For 13 crystals of space group Im-3, the table lists net spin moments per atom. These are calculated values, obtained with r2SCAN in VASP 6.6.1. I should mention that the crystal structures were relaxed beforehand with PBE+U, not with the method used here. Just to be clear, the mean atomic masses are not computed results but are simply derived from the formulae.

| crystal | mean atomic mass (u) | net moment per atom (μB) |
|---|---|---|
| YV4Au3O12 | 54 | 0.20 |
| Cr3Sn4PbO12 | 52 | 0.20 |
| SrNi3Sn4O12 | 47 | 0.30 |
| BaCo3Ru4O12 | 46 | 0.55 |
| YMn4Pd3O12 | 41 | 0.65 |
| CaV3Rh4O12 | 40 | 0.25 |
| Mn4Co3HgO12 | 39 | 1.05 |
| Mn3Cr4PbO12 | 39 | 1.15 |
| BaMn4Cu3O12 | 37 | 0.75 |
| SrCr7O12 | 32 | 1.00 |
| KMn7O12 | 31 | 1.30 |
| MgCr7O12 | 29 | 1.00 |
| LiCr7O12 | 28 | 0.95 |

If you take the 5 crystals that contain manganese, their mean net spin moment per atom comes to 0.98 μB, against 0.56 μB for the remainder. On the whole, crystals with a higher mean atomic mass have a smaller net spin moment per atom, though not without exceptions. There are exceptions, such as Mn3Cr4PbO12 compared with LiCr7O12. The mean atomic mass is higher for Mn3Cr4PbO12, at 39 u rather than 28 u, and yet the net spin moment per atom is larger, at 1.15 μB rather than 0.95 μB. Likewise, BaCo3Ru4O12 has a mean atomic mass of 46 u and CaV3Rh4O12 one of 40 u, so the mean atomic mass of BaCo3Ru4O12 is higher. Even so, the net spin moment per atom of BaCo3Ru4O12 (0.55 μB) is larger than that of CaV3Rh4O12 (0.25 μB).

It is worth keeping in mind that some of these crystals exist only on paper, and calculations of this sort don't reveal which can be made.